### Computed surface energy and mean nearest-neighbour distance of films that contain cobalt

We report surface energy and mean nearest-neighbour distance of 6 films that contain cobalt, all computed with PBEsol using GPAW.

| crystal | crystal structure | film | surface energy (J/m²) | mean nearest-neighbour distance (Å) |
|---|---|---|---|---|
| CoAg2Sn(100) | P4/nmm | 6.1 Å | 1.30 | 2.60 |
| CoIrGe2(001) | P2_1 | 14.4 Å | 1.39 | 2.40 |
| Co3Mo(111) | Cu3Au type | 4.1 Å | 2.75 | 2.39 |
| CoGe(001) | P2_13 | 4.6 Å | 1.56 | 2.32 |
| CoSi(001) | P2_13 | 11.0 Å | 2.25 | 2.30 |
| FeCoB2(010) | Pmc2_1 | 11.7 Å | 3.50 | 1.93 |

FeCoB2(010) has the highest surface energy (3.50 J/m²), CoAg2Sn(100) the lowest (1.30 J/m²). A larger mean nearest-neighbour distance tends to go with a lower surface energy.

One departure: Co3Mo(111) exceeds CoGe(001) in mean nearest-neighbour distance (2.39 Å against 2.32 Å), while its surface energy of 2.75 J/m² is higher than the 1.56 J/m² of CoGe(001). CoIrGe2(001) and Co3Mo(111) match closely in mean nearest-neighbour distance, at 2.40 Å and 2.39 Å, yet their surface energies are 1.39 J/m² and 2.75 J/m².